Calculated formation energy and density of states near the Fermi level for crystals of space group P6_3/mmc

Below, the formation energy and density of states near the Fermi level of 9 crystals of space group P6_3/mmc are shown. These values were obtained from rev-vdW-DF2 calculations in VASP 6.6.1.

```
crystal,formation energy (eV/atom),DOS within 0.2 eV of the Fermi level (states/eV per atom)
Hf2GaC,-0.83,0.30
Zr2GaC,-0.81,0.37
PdTe2,-0.16,0.49
Ni2SbTe2,-0.28,0.51
PdSe2,-0.05,0.56
Mn2AsP2,-0.17,0.73
FeTe2,-0.04,0.79
MnTe2,-0.10,0.81
Cr2SbP2,0.08,1.01
```

On the whole, the density of states near the Fermi level is higher in crystals whose formation energy is higher. The trend is not without exceptions. Against this tendency, the density of states near the Fermi level of PdTe2 (0.49 states/eV per atom) is lower than that of Ni2SbTe2 (0.51 states/eV per atom), although PdTe2 has a higher formation energy (-0.16 eV/atom against -0.28 eV/atom). At the top of the range in formation energy stands Cr2SbP2, with 0.08 eV/atom. At the bottom stands Hf2GaC, with -0.83 eV/atom.